Films that contain nitrogen: work function and density of states near the Fermi level

Scope: 9 films that contain nitrogen. Quantities: work function and density of states near the Fermi level. All were calculated with optB88-vdW in SIESTA 5.4.2. The input structures had already been relaxed using PBEsol.

| crystal | crystal structure | film | work function (eV) | DOS within 0.2 eV of the Fermi level (states/eV per atom) |
|---|---|---|---|---|
| Zr2HfTiN2(010) | Amm2 | 11.4 Å | 2.800 | 0.819 |
| Hf3PCN(001) | – | 14 Å, P at the surface | 4.594 | 0.497 |
| Ta2NbN3(10-10) | P-62m | 9.0 Å | 4.659 | 0.501 |
| Zr2HfTi3N6(100) | C2/m | 4.7 Å | 3.147 | 0.673 |
| Hf3C2N(001) | – | 14 Å, C at the surface | 3.199 | 0.159 |
| Ti3CrN4(010) | C2/m | 4.4 Å | 3.585 | 0.568 |
| HfNbN2(001) | Pmmn | 5.3 Å | 3.188 | 0.630 |
| Hf3SiCN(001) | – | 14 Å, Si at the surface | 4.266 | 0.545 |
| TaN(10-10) | P-62m | 6.0 Å | 3.512 | 0.505 |

In most cases, a higher density of states near the Fermi level goes with a smaller work function. Hf3SiCN(001) and Hf3C2N(001) do not fit. With 0.545 states/eV per atom against 0.159 states/eV per atom, Hf3SiCN(001) has the higher density of states near the Fermi level. Its work function, 4.266 eV, is nonetheless larger than that of Hf3C2N(001), 3.199 eV. The density of states near the Fermi level ranges from 0.159 states/eV per atom for Hf3C2N(001) to 0.819 states/eV per atom for Zr2HfTiN2(010). Grouped by whether they contain carbon: mean density of states near the Fermi level is 0.400 states/eV per atom for the 3 that do and 0.616 states/eV per atom for those that do not.